Each of the 6 crystals of three elements in the table has been treated with PBE+D3 in Quantum ESPRESSO 7.5, and the electronic permittivity and minimum direct gap given there are the results of these calculations. For the structures themselves, a prior relaxation with PBEsol was used.

```
crystal   structure  electronic relative permittivity  minimum direct gap (eV)
SiGeO4       C222_1                               2.6                     4.44
LiAlO2         R-3m                               3.1                     6.60
MgZnO2         P3m1                               3.7                     1.83
Na2Be3S4      P-6m2                               3.8                     2.46
SiGeO4         Cmmm                               3.9                     3.12
LaSF         P4/nmm                               5.7                     1.41
```

Of the crystals listed, LaSF has the highest electronic permittivity, at 5.7, and SiGeO4 (C222_1) the lowest, at 2.6. Where the minimum direct gap is larger, the electronic permittivity is usually lower. The tendency is not without exceptions. Thus SiGeO4 (Cmmm) has a larger minimum direct gap than MgZnO2 (3.12 eV against 1.83 eV), yet its electronic permittivity is higher: 3.9 compared with 3.7.